**Calculated minimum direct gap, ionisation energy and electron affinity of sheets that contain selenium**

Listed below are 10 sheets that contain selenium together with their minimum direct gap, ionisation energy and electron affinity. These values were obtained from calculations with PBE performed in GPAW. These calculations were performed on structures relaxed in advance with rev-vdW-DF2.

```
crystal                    form  minimum direct gap (eV)  ionisation energy (eV)  electron affinity (eV)
SnSe                   2 layers                    1.008                    4.28                    3.47
WSe2       parallel, Se over Se                    1.617                    4.98                    3.50
Ge2SeS                 4 layers                    1.123                    4.68                    3.57
B2SeC                  3 layers                    2.804                    3.84                    3.62
MoSe2                  4 layers                    1.424                    5.03                    4.07
GaSe                   3 layers                    1.280                    5.35                    4.10
PtSnP2Se6          single layer                    0.993                    5.15                    4.16
Sb4Te3Se3              2 layers                    0.409                    4.76                    4.39
ZrSe2                  3 layers                    0.932                    5.49                    5.29
ZrSn2Se6               2 layers                    0.604                    5.73                    5.54
```

A tendency was apparent for the ionisation energy to be higher in crystals whose electron affinity was larger. This did not hold for B2SeC and WSe2. The electron affinity of B2SeC, 3.62 eV, exceeded that of WSe2, 3.50 eV, but the ionisation energy of B2SeC was lower, at 3.84 eV against 4.98 eV. The tendency was also broken by Sb4Te3Se3, whose electron affinity of 4.39 eV was larger than the 4.07 eV of MoSe2, even though its ionisation energy was lower, at 4.76 eV compared with 5.03 eV for MoSe2. The ionisation energy was highest for ZrSn2Se6, at 5.73 eV, and lowest for B2SeC, at 3.84 eV.